**Lattice parameter a, elastic constant C44 and longitudinal speed of sound for crystals of space group P3m1 that contain carbon**

For 13 crystals of space group P3m1 that contain carbon we calculated the lattice parameter a, elastic constant C44 and longitudinal speed of sound with SevenNet-l3i5 in SevenNet. The values are set out in the following table.

| crystal | a (Å) | C44 (GPa) | longitudinal speed of sound (km/s) |
|---|---|---|---|
| GeSnPbC | 3.558 | 6.9 | 3.043 |
| TaGeSnC | 3.487 | 20.4 | 3.835 |
| Hf3Al2W3C4 | 3.216 | 46.2 | 4.397 |
| TaNbC | 3.141 | 75.8 | 5.640 |
| ZrNbC | 3.250 | 43.0 | 5.854 |
| Ga2CO | 3.348 | 51.0 | 6.148 |
| Hf3Ti3Si2C4 | 3.206 | 118.5 | 6.232 |
| TiMo2SiC4 | 3.225 | 11.5 | 6.550 |
| TiGeC2 | 3.286 | 41.7 | 7.328 |
| Ti3V3Si2C4 | 3.019 | 99.6 | 8.097 |
| HfSi7C8 | 3.143 | 45.4 | 8.335 |
| NbSi7C8 | 3.123 | 72.1 | 9.608 |
| Si7GeC8 | 3.116 | 106.1 | 10.307 |

The highest longitudinal speed of sound belongs to Si7GeC8 (10.307 km/s) and the lowest to GeSnPbC (3.043 km/s). Crystals whose longitudinal speed of sound is higher mostly show a smaller lattice parameter a. This does not hold for every pair. TiGeC2 has the higher longitudinal speed of sound (7.328 km/s against 5.640 km/s for TaNbC), yet its lattice parameter a is larger: 3.286 Å against 3.141 Å. Averaged over the 6 crystals that contain silicon, the longitudinal speed of sound is 8.188 km/s. For the others the mean is 5.178 km/s.